## Formation energy and lattice parameter c for a set of crystals of space group P-6m2 that contain carbon

This table holds calculated formation energy and lattice parameter c for 6 crystals of space group P-6m2 that contain carbon. The calculations were done in SIESTA at the WC level.

| crystal | formation energy (eV/atom) | c (Å) |
|---|---|---|
| Zr5C2N3 | −1.17 | 14.523 |
| Nb5C2N3 | −1.07 | 14.289 |
| Hf6AlSiC4 | −0.94 | 19.012 |
| Ti6AlSiC4 | −0.92 | 18.094 |
| Zr6AlSiC4 | −0.90 | 19.286 |
| Nb6AlSiC4 | −0.66 | 18.660 |

The highest formation energy in the table belongs to Nb6AlSiC4, at −0.66 eV/atom. The lowest belongs to Zr5C2N3, at −1.17 eV/atom. On the whole, a larger lattice parameter c goes together with a higher formation energy in this table.

One exception is Zr5C2N3. Its lattice parameter c is larger than that of Nb5C2N3 (14.523 Å against 14.289 Å), and still its formation energy, at −1.17 eV/atom, is lower than that of Nb5C2N3, at −1.07 eV/atom. The series Ti6AlSiC4 −0.92 eV/atom, Zr6AlSiC4 −0.90 eV/atom, Hf6AlSiC4 −0.94 eV/atom replaces one element by the next heavier member of its group each time. The formation energy goes up at some steps and down at others. It should be remembered that not all of these crystals need be makeable. The calculations do not decide this, and some exist only on paper.